## A table of crystals of space group P-6m2 and their volume per atom, density and formation energy

Below are calculated volume per atom, density and formation energy for 19 crystals of space group P-6m2. The calculations used PBE and ran in VASP. The mean atomic mass is bookkeeping. It follows from the formula of each crystal.

| crystal | volume per atom (Å³) | density (g/cm³) | mean atomic mass (u) | formation energy (eV/atom) |
|---|---|---|---|---|
| Na6PN | 20.547 | 1.8 | 22.9 | 0.0242 |
| MgSi3 | 16.552 | 2.7 | 27.1 | 0.3812 |
| ZnSiN2 | 10.356 | 4.9 | 30.4 | 0.0745 |
| Na6TeC | 25.941 | 2.2 | 34.7 | 0.1768 |
| Mn2AsCl | 19.349 | 4.7 | 55.1 | -0.2569 |
| Ca4Cd4AsP3Cl4 | 28.111 | 3.4 | 57.5 | -1.0542 |
| Zr2HfTiN4 | 11.418 | 8.5 | 58.1 | -1.6603 |
| Nb4WC2N3 | 10.961 | 9.4 | 62.2 | -0.8059 |
| TaCrN2 | 9.732 | 11.1 | 65.2 | -0.6773 |
| La2Be3As4 | 24.459 | 4.6 | 67.2 | -0.5863 |
| TaNb6P7 | 16.009 | 7.1 | 68.2 | -1.0101 |
| WMo2C3 | 10.464 | 10.9 | 68.6 | -0.1933 |
| Fe3Cu3Sn2 | 14.274 | 8.7 | 74.4 | 0.0847 |
| Ni7Sn4 | 14.892 | 9.0 | 80.5 | -0.1790 |
| W2MoN3 | 10.349 | 13.5 | 84.3 | -0.1816 |
| GaNi3Bi | 15.722 | 9.6 | 91.0 | 0.0559 |
| Sr2Ag2BiAs | 28.356 | 6.6 | 112.5 | -0.6722 |
| PdIr4Si | 14.472 | 17.3 | 150.6 | 0.0808 |
| NiIr5 | 14.059 | 20.1 | 170.0 | 0.0721 |

At the top for volume per atom stands Sr2Ag2BiAs, with 28.356 Å³. At the bottom stands TaCrN2, with 9.732 Å³. Sort the crystals by volume per atom, and the density mostly falls as you go. GaNi3Bi and ZnSiN2 go against the trend. The volume per atom is 15.722 Å³ for GaNi3Bi and 10.356 Å³ for ZnSiN2. But the density is 9.6 g/cm³ for GaNi3Bi and 4.9 g/cm³ for ZnSiN2, so it is higher for GaNi3Bi. The atoms of GaNi3Bi take up more room than those of ZnSiN2. Yet GaNi3Bi is the denser of the two. The reason is mass. The atoms of GaNi3Bi weigh 91.0 u on average, against 30.4 u for ZnSiN2. 4 crystals in the table contain arsenic. Their mean volume per atom is 25.069 Å³. For the rest, it is 14.383 Å³.